## Computed shear modulus, maximum zone-centre phonon frequency without LO shift, elastic constant C44 and longitudinal speed of sound across crystals of space group P3m1

The table below lists the shear modulus, maximum zone-centre phonon frequency without LO shift, elastic constant C44 and longitudinal speed of sound of 19 crystals of space group P3m1, all calculated with PBE in VASP.

| crystal | shear modulus (GPa) | max. phonon at Γ, no LO shift (cm⁻¹) | C44 (GPa) | longitudinal speed of sound (km/s) |
|---|---|---|---|---|
| MgGeN2 | 70.13 | 790.69 | 55.4 | 7.249 |
| AlCuNCl | 39.75 | 679.18 | 17.6 | 6.279 |
| Al3SbP2 | 38.86 | 423.68 | 33.5 | 6.215 |
| AlCoCu | 55.00 | 319.04 | 51.1 | 5.600 |
| Al2GaAs2N | 31.55 | 542.22 | 35.6 | 5.414 |
| MnZnSO | 27.16 | 427.98 | 19.6 | 5.369 |
| YInN2 | 38.10 | 515.02 | 41.4 | 5.350 |
| MgZn2HgO4 | 29.15 | 557.41 | 22.3 | 4.796 |
| Ga2InAs2P | 35.27 | 312.17 | 31.7 | 4.653 |
| Zn2Cd2SeS3 | 21.68 | 311.22 | 18.6 | 4.322 |
| Mg4Te2SeS | 13.82 | 348.54 | 12.2 | 4.224 |
| Zn2CdHgS4 | 21.74 | 319.38 | 18.7 | 4.138 |
| Mg4Te3Se | 12.69 | 293.96 | 11.2 | 3.849 |
| Mg5HgTe4Se2 | 13.05 | 301.55 | 11.6 | 3.564 |
| K2Sn2SbP | 14.46 | 259.58 | 13.4 | 3.360 |
| ZnHgSe2 | 17.74 | 192.55 | 15.9 | 3.303 |
| Pb3TeSeS | 26.37 | 181.34 | 39.4 | 3.222 |
| CuAgBr2 | 6.78 | 156.42 | 5.3 | 2.873 |
| Hg4Te3Se | 12.38 | 147.60 | 10.5 | 2.642 |

- The elastic constant C44 is highest for MgGeN2, at 55.4 GPa, and lowest for CuAgBr2, at 5.3 GPa.
- On the whole, the elastic constant C44 rises along with the shear modulus: where the shear modulus is higher, the elastic constant C44 is usually higher too.
- Not every pair follows the trend. Compare AlCuNCl and Pb3TeSeS: the shear modulus is 39.75 GPa for AlCuNCl and 26.37 GPa for Pb3TeSeS, while the elastic constant C44 is 17.6 GPa and 39.4 GPa, so here the elastic constant C44 is lower for the crystal whose shear modulus is higher.
- If we split the table into the 4 crystals that contain nitrogen and the remaining ones, the mean elastic constant C44 is 37.5 GPa for the first group and 21.0 GPa for the second.